# Crystals of space group P-1 and their calculated Young's modulus, bulk modulus and volume per atom

The Young's modulus, bulk modulus and volume per atom of the 7 crystals of space group P-1 in the following table are calculated values, obtained with MACE-MPA-0 as implemented in MACE 0.3.16.

```
crystal,Young's modulus (GPa),bulk modulus (GPa),volume per atom (Å³)
TiSi2GeO8,387,241,9.0
HfSi2GeO8,360,240,9.4
ZrSi2GeO8,336,226,9.6
ZrSiGeSnO8,265,189,10.8
Y4Al2Si4SnPb,97,70,21.7
ZnAl3In,35,54,18.7
NiPdH4S2O10,49,34,11.1
```

Among the entries, TiSi2GeO8 has the highest Young's modulus at 387 GPa, while ZnAl3In has the lowest, at 35 GPa. There is a general tendency for the Young's modulus to be higher in crystals whose bulk modulus is higher.

The tendency does not hold for every pair. ZnAl3In has the higher bulk modulus (54 GPa against 34 GPa for NiPdH4S2O10), yet its Young's modulus of 35 GPa is lower than that of NiPdH4S2O10, at 49 GPa. Averaged over the 4 entries that contain germanium, the Young's modulus is 337 GPa, compared with 60 GPa for the rest.